The formation energy and density of crystals that contain tellurium

This table collects calculated values of formation energy and density for 12 crystals that contain tellurium. The calculations used vdW-DF-C09 as implemented in SIESTA.

```
crystal        structure  formation energy (eV/atom)  density (g/cm³)
ZrTeSe              P3m1                      −1.172             6.09
WMoTeS3           P2_1/m                      −0.923             7.15
MgZn5Te3S3          P31m                      −0.628             4.77
SnPb4TeSe4           R3m                      −0.553             7.77
GaIn7TeSe7          P3m1                      −0.457             5.53
In2TeSe              R3m                      −0.379             5.59
In2TeSe           P6_3mc                      −0.376             5.57
LiIn2AgTe4           I-4                      −0.353             5.31
GaSb3Te2Se2S2         Cm                      −0.323             5.73
CdSnTeSe           P-6m2                      −0.184             5.11
HgCdTe2               Cm                      −0.151             6.94
MoSnTe4             P3m1                      −0.002             7.26
```

The density does not follow the formation energy in any evident way. Among these crystals, SnPb4TeSe4 reaches the highest density. The crystal with the lowest density is MgZn5Te3S3. Of the crystals in the table, 3 contain tin. Their density averages 6.71 g/cm³, against 5.85 g/cm³ for the others.

Whether each of these crystals can actually be made is not settled by such calculations. Some are known only on paper.